For this exercise I calculated the minimum direct gaps of 13 crystals that contain arsenic with MS2, running VASP, and collected the results in the table below. The crystal structures come from an earlier relaxation with r2SCAN. The formula alone fixes the mean atomic mass, so this column does not depend on the calculations.

```
crystal      structure  mean atomic mass (u)  minimum direct gap (eV)
Tl3AsSe2S           Cm                125.44                     0.83
SrCd2As2         P-3m1                 92.46                     0.42
AlIn2SbAs2        Imm2                 88.04                     0.31
AlGa2In2As5        R3m                 77.07                     0.27
CoAs3             Im-3                 70.92                     0.31
Zn2SiGeAs4          Pc                 66.40                     1.09
Ga8As5P3            P2                 64.08                     1.41
Al2Ga3As5        I-4m2                 63.77                     1.45
In2BAsP2         I-4m2                 62.89                     0.37
CsAsF6             R-3                 40.23                     6.30
YAsO4         I4_1/amd                 37.97                     4.44
Al4AsP3             Cm                 34.47                     2.06
Al2BAsP2         I-4m2                 33.61                     1.35
```

In most cases, the crystals whose minimum direct gap is larger are those whose mean atomic mass is lower. Not every pair fits. The mean atomic mass of Tl3AsSe2S is higher than that of CoAs3 (125.44 u against 70.92 u), although the minimum direct gap of Tl3AsSe2S is larger (0.83 eV against 0.31 eV). If I take only the 3 crystals that contain indium, the mean minimum direct gap is 0.32 eV. Without them it is 1.97 eV. Keep in mind that these calculations say nothing about whether each crystal can actually be made. Some are known only on paper.